All values in this table were calculated with PBEsol, using the unnamed plane-wave code. It covers the outward shift of the neighbours, defect formation energy and density of states near the Fermi level of 11 point defects in crystals that contain silicon.

```
crystal     crystal structure                                                                                      defect  mean outward shift of neighbours (Å)  defect formation energy (eV)  DOS within 0.4 eV of the Fermi level (states/eV per atom)
Si2Ge7Sn                  R3m                                                         Ge-on-Sn antisite, cell of 40 atoms                                  -0.1                         -0.34                                                        0.1
Si7C                       Cm  C-on-Si antisite (site 7 of 7), −0.75% biaxial strain in the (001) plane, cell of 32 atoms                                  -0.3                          1.55                                                        0.1
NbW2Si6                  C222                                                          W-on-Nb antisite, cell of 36 atoms                                   0.0                          0.90                                                        0.2
NiPtSi2                    Pm                                  Si vacancy (next to 2 Ni, 4 Pt and 4 Si), cell of 23 atoms                                  -0.1                          1.02                                                        0.2
PdPt3Si3Ge                 Pm                                                                Ge vacancy, cell of 31 atoms                                   0.0                          0.90                                                        0.2
PdPt7Si7Ge                 Pm                                                  Pt vacancy (site 5 of 7), cell of 31 atoms                                  -0.1                          1.77                                                        0.3
Si5GeSnPb                  Cm                                                                Sn vacancy, cell of 31 atoms                                  -0.5                          1.45                                                        0.3
ZrTiSi4                  Amm2                                                  Si vacancy (site 4 of 4), cell of 29 atoms                                   0.0                          1.77                                                        0.3
WSiC2                  P6_3mc                                                                 W vacancy, cell of 31 atoms                                   0.1                          2.62                                                        0.3
W2MoSi5Ge                  Cm                                   Si vacancy (next to 1 Mo, 5 Si and 4 W), cell of 26 atoms                                   0.0                          3.07                                                        0.4
ThPt2Si2               P4/nmm                                           Th-on-Pt antisite (4-fold site), cell of 30 atoms                                   0.3                          4.08                                                        0.4
```

The upper end of the defect formation energy range was 4.08 eV, for the Th-on-Pt antisite in ThPt2Si2. The lower end was -0.34 eV, for the Ge-on-Sn antisite in Si2Ge7Sn. As a rule, where the density of states near the Fermi level was higher, the defect formation energy was higher too. The W-on-Nb antisite in NbW2Si6 and the C-on-Si antisite in Si7C went against this trend. The W-on-Nb antisite in NbW2Si6 had the higher density of states near the Fermi level of the two (0.2 states/eV per atom against 0.1 states/eV per atom), yet its defect formation energy was lower: 0.90 eV against 1.55 eV.